### The distance to the site's neighbours, maximum gap near the Fermi level and substitution energy of point defects in crystals that contain tellurium

Using PBEsol in the unnamed plane-wave code, the distance to the site's neighbours, maximum gap near the Fermi level and substitution energy were calculated for 10 point defects in crystals that contain tellurium, and these values make up the table below.

\begin{tabular}{lrrrrr}
\hline
crystal & crystal structure & defect & mean distance to neighbours (Å) & max. gap near the Fermi level (eV) & substitution energy (eV) \\
\hline
SrTe & rock salt & Ba-doped, cell of 32 atoms & 3.378 & 1.56 & -0.01 \\
Sr5TeSe4 & I4/m & Sb-doped, cell of 40 atoms & 3.244 & 1.28 & 3.36 \\
PbTe & rock salt & Cd-doped, cell of 32 atoms & 3.097 & 0.41 & 0.43 \\
Mg2InAgTe4 & I-42m & Cd-doped, cell of 40 atoms & 2.800 & 1.09 & 0.72 \\
Mg2AlAgTe4 & I-42m & Ti-doped, cell of 40 atoms & 2.668 & 1.14 & 0.61 \\
Zn4CdTe4Se & Imm2 & Ag-doped, cell of 50 atoms & 2.659 & 1.01 & 1.23 \\
CsRbIn2Te4 & C2 & Se-doped, cell of 32 atoms & 2.622 & 1.53 & -0.38 \\
ZnCd3Te2S2 & Cmm2 & Ga-doped, cell of 32 atoms & 2.521 & 0.36 & 0.90 \\
Ga2TeS2 & I4\_1md & Se-doped, cell of 30 atoms & 2.369 & 1.96 & -0.34 \\
BeTe & wurtzite & As-doped, cell of 36 atoms & 2.223 & 1.98 & 1.14 \\
\hline
\end{tabular}

Knowing the maximum gap near the Fermi level of a crystal in this table does not give a clear indication of its distance to the site's neighbours. In terms of maximum gap near the Fermi level, Ba-doped SrTe and Se-doped CsRbIn2Te4 are almost the same (1.56 eV against 1.53 eV), whereas their distance to the site's neighbours is clearly different (3.378 Å against 2.622 Å). Here the defects are neutral, with energies calculated for the exchange of atoms with the pure elements.